**Point defects in crystals that contain tellurium: computed distance to the site's neighbours and change in volume per atom**

This entry collects distance to the site's neighbours and change in volume per atom of 10 point defects in crystals that contain tellurium, each obtained with PBE in Quantum ESPRESSO.

| crystal | crystal structure | defect | mean distance to neighbours (Å) | change in volume (%) |
|---|---|---|---|---|
| In2TeC | R3m | As-doped, cell of 28 atoms | 2.746 | 4.16 |
| HgZnTe2 | P-4m2 | 25% In | 2.892 | 4.71 |
| Cd4Te3Se | P3m1 | 8.33% Sb | 2.800 | -0.26 |
| Hg5Te4S | R3m | 25% Cl | 2.888 | 0.41 |
| Zn2Cd3Hg2Te7 | R3m | 14.3% Sb | 2.856 | -0.73 |
| CdHgTeS | Pmm2 | 25% Au, +2% biaxial strain in the (001) plane | 2.647 | -1.72 |
| Au2PTe3I2 | Pm | 16.7% Se, −1% biaxial strain in the (001) plane | 2.590 | -1.54 |
| CdHgTeSe | R3m | Au-doped, cell of 28 atoms | 2.698 | -1.28 |
| Cd3Hg2Te5 | R3m | 16.7% Ga | 2.767 | -0.36 |
| ZnHg6Te6Se | R3m | 16.7% P | 2.581 | -5.10 |

- Among these crystals, the largest distance to the site's neighbours belongs to HgZnTe2 with 25% In and the smallest distance to the site's neighbours to ZnHg6Te6Se with 16.7% P.
- As a rule, though not strictly, distances to the site's neighbours and changes in volume per atom rise together in this table.
- The tendency does not hold for Zn2Cd3Hg2Te7 with 14.3% Sb and As-doped In2TeC. With a larger distance to the site's neighbours (2.856 Å against 2.746 Å), Zn2Cd3Hg2Te7 with 14.3% Sb still has a smaller change in volume per atom (-0.73 % against 4.16 %).